### Crystals that contain selenium compared by band gaps

For 9 crystals that contain selenium we computed the band gaps at the revPBE+D3(BJ) level in GPAW 26.7.0. The results are given in the following table. The crystal structures used here had been relaxed beforehand with PBEsol. Unlike the other columns, the mean atomic mass is simply worked out from the formula.

| crystal | structure | mean atomic mass (u) | band gap (eV) |
|---|---|---|---|
| MgZn2CdSe4 | P3m1 | 72.9 | 1.196 |
| Zn4Cd8Te4SeS7 | P1 | 82.3 | 0.903 |
| Cd4Se3S | Cm | 89.8 | 0.872 |
| Zn4Cd8Te4Se3S5 | P1 | 86.2 | 0.860 |
| Zn4Cd8Te4Se5S3 | P1 | 90.1 | 0.851 |
| ZnCd2TeSe2 | Cm | 96.0 | 0.779 |
| Bi2SeO2 | I4/mmm | 105.8 | 0.542 |
| HgCdSe2 | P3m1 | 117.7 | 0.000 |
| ZnPbSe2 | R-3m | 107.6 | 0.000 |

If we take only the 4 crystals that contain sulfur, the mean band gap is 0.871 eV. For the rest it is 0.503 eV. There is a tendency for a higher mean atomic mass to come with a smaller band gap, with some exceptions. One exception is Cd4Se3S compared with Zn4Cd8Te4Se3S5: Cd4Se3S has the higher mean atomic mass of the two (89.8 u against 86.2 u), yet its band gap is larger (0.872 eV against 0.860 eV).

The band gaps from revPBE+D3(BJ) are generally on the small side compared with measurements. These results do not tell us which of the crystals can be made. Some of them exist only on paper.